## Volume per atom and density of crystals that contain arsenic

The table lists the volume per atom and density of 10 crystals that contain arsenic, calculated with PBE in CP2K. The column of mean atomic mass is derived from the formula alone and involves no calculation.

| crystal | structure | volume per atom (Å³) | density (g/cm³) | mean atomic mass (u) |
|---|---|---|---|---|
| Sr2Sn2As3Cl3 | Cm | 29.5 | 4.180 | 74.38 |
| Mg3SbAs | Pmm2 | 27.7 | 3.235 | 53.92 |
| AlGaIn4As5P | Cm | 27.2 | 4.898 | 80.13 |
| La2Al2GaAs | Imm2 | 24.1 | 5.477 | 79.40 |
| NaMgAs | P4/nmm | 23.7 | 2.849 | 40.74 |
| ZrAs | rock salt | 20.5 | 6.732 | 83.07 |
| Li4GaIn2As | R-3m | 18.3 | 4.555 | 50.26 |
| Ta2AsP | P-6m2 | 16.7 | 11.627 | 116.95 |
| W4MoAs4C | P3m1 | 15.1 | 12.591 | 114.30 |
| CoNiAs2 | P-3m1 | 14.3 | 7.763 | 66.87 |

The largest volume per atom in the table belongs to Sr2Sn2As3Cl3, at 29.5 Å³, and the smallest to CoNiAs2, at 14.3 Å³. A larger volume per atom is, as a rule, accompanied by a lower density. Compare Sr2Sn2As3Cl3 and NaMgAs: the volume per atom is 29.5 Å³ for Sr2Sn2As3Cl3 and 23.7 Å³ for NaMgAs, while the density is 4.180 g/cm³ and 2.849 g/cm³. So the crystal with the larger volume per atom here has the higher density. The higher density of Sr2Sn2As3Cl3 compared with NaMgAs comes from heavier atoms. Their mean mass is 74.38 u against 40.74 u, which more than offsets the larger volume per atom of Sr2Sn2As3Cl3, since density is mass over volume per atom. Volumes from PBE are usually a little larger than measured ones, so the densities are slightly too low. Not all crystals listed here are known to be makeable, and calculations of this kind cannot show it. Some exist only on paper.